Using SIESTA 5.4.2 at the AM05 level, we obtain the volume per atom, Fermi velocity and density of states near the Fermi level for 10 crystals that contain cadmium. The table below summarizes them.

| crystal | volume per atom (Å³) | mean Fermi velocity (×10⁵ m/s) | DOS within 0.2 eV of the Fermi level (states/eV per atom) |
|---|---|---|---|
| CdSiN2 (R-3m) | 15.203 | 2.5 | 0.208 |
| LiCd (Fd-3m) | 18.064 | 10.4 | 0.326 |
| CdAu (CsCl type) | 18.299 | 16.4 | 0.229 |
| YCdAu2 (Heusler) | 19.947 | 7.3 | 0.521 |
| CdSe (rock salt) | 22.564 | 3.8 | 0.310 |
| Cd2AsCl (R-3m) | 23.287 | 6.0 | 0.190 |
| CaCd (CsCl type) | 26.450 | 7.3 | 0.620 |
| CdTe (rock salt) | 27.359 | 5.7 | 0.415 |
| SrCd (CsCl type) | 31.475 | 6.0 | 0.654 |
| BaCd (CsCl type) | 35.297 | 6.9 | 0.636 |

As a rule, though not without exception, the crystals with the higher density of states near the Fermi level also show the larger volume per atom. LiCd and Cd2AsCl depart from the trend. With a density of states near the Fermi level of 0.326 states/eV per atom, LiCd exceeds Cd2AsCl (0.190 states/eV per atom), yet the volume per atom of LiCd, 18.064 Å³, is smaller than that of Cd2AsCl, 23.287 Å³. The series CaCd 0.620 states/eV per atom, SrCd 0.654 states/eV per atom, BaCd 0.636 states/eV per atom changes only one element, moving down its group, but the density of states near the Fermi level follows no single direction. The density of states near the Fermi level spans a range from 0.190 states/eV per atom for Cd2AsCl to 0.654 states/eV per atom for SrCd.